# Point defects in crystals that contain scandium, maximum gap near the Fermi level and defect formation energy

Table of maximum gap near the Fermi level and defect formation energy for 9 point defects in crystals that contain scandium. The calculations were done in VASP 6.6.1 with PBEsol.

| crystal | crystal structure | defect | max. gap near the Fermi level (eV) | defect formation energy (eV) |
|---|---|---|---|---|
| YScInN3 | I4mm | N vacancy (next to 1 In, 4 Sc and 1 Y), cell of 29 atoms | 0.50 | 2.58 |
| ScAl2GaO6 | R3 | Ga vacancy, cell of 39 atoms | 4.35 | 8.73 |
| LuScTa2O8 | P2 | O vacancy (next to 1 Lu, 1 Sc and 1 Ta), cell of 23 atoms | 2.79 | 6.89 |
| Sc2GaInO6 | R3 | Sc interstitial, cell of 41 atoms | 2.30 | 1.06 |
| Sc2AlInO6 | R3 | In-on-Sc antisite (site 1 of 2), cell of 40 atoms | 3.53 | 5.01 |
| ScAlIn2N4 | Cmmm | In-on-Al antisite, cell of 32 atoms | 1.05 | 2.43 |
| Sc3InN4 | I4/mmm | Sc vacancy (site 1 of 2), cell of 31 atoms | 0.78 | 9.26 |
| YSc2InN4 | R-3m | In-on-Sc antisite, cell of 32 atoms | 0.80 | 4.46 |
| ScInN2 | C2/m | Sc-on-In antisite, cell of 32 atoms | 1.40 | −4.52 |

In this table, defect formation energy and maximum gap near the Fermi level don't show any clear relation. Of all crystals in the table, the Sc vacancy in Sc3InN4 has the highest defect formation energy (9.26 eV) and the Sc-on-In antisite in ScInN2 the lowest defect formation energy (−4.52 eV). All defects here are neutral. Their energies refer to atoms exchanged with the pure elements.